Results for point defects in crystals that contain chlorine: gap between filled and empty levels and maximum atomic spin moment

Calculations with HSE06@PBE in GPAW gave the gap between filled and empty levels and maximum atomic spin moment of 8 point defects in crystals that contain chlorine, which are listed in the table. All structures were taken from prior relaxations with r2SCAN.

| crystal | crystal structure | defect | gap between filled and empty levels (eV) | max. spin moment of an atom (μB) |
|---|---|---|---|---|
| CaCl2 | Pnnm | Se-doped, cell of 24 atoms | 2.05 | 0.4 |
| Li3BrCl2 | Immm | S-doped, cell of 30 atoms | 1.92 | 0.4 |
| K2PdCl4 | P4/mmm | Cl vacancy, cell of 27 atoms | 1.85 | 0.6 |
| LaCl3 | P6_3/m | Cl vacancy, cell of 23 atoms | 1.82 | 0.1 |
| PbCl2 | Pnma | 12.5% Sb | 1.56 | 0.3 |
| Mg4AsBr3Cl2 | P-62m | Se-doped, cell of 30 atoms | 1.46 | 0.2 |
| KAuCl4 | P2_1/c | Au vacancy (site 2 of 2), cell of 23 atoms | 1.05 | 0.3 |
| CsSrCl3 | Cmcm | Cl vacancy (5-fold site), cell of 29 atoms | 0.89 | 0.0 |

Crystals with a larger gap between filled and empty levels mostly had a larger maximum atomic spin moment as well. The Cl vacancy in LaCl3 (gap between filled and empty levels 1.82 eV, maximum atomic spin moment 0.1 μB) and the Au vacancy in KAuCl4 (gap between filled and empty levels 1.05 eV, maximum atomic spin moment 0.3 μB) did not fit: the crystal with the larger gap between filled and empty levels had the smaller maximum atomic spin moment. The maximum atomic spin moment was largest for the Cl vacancy in K2PdCl4, with 0.6 μB, and smallest for the Cl vacancy in CsSrCl3, with 0.0 μB.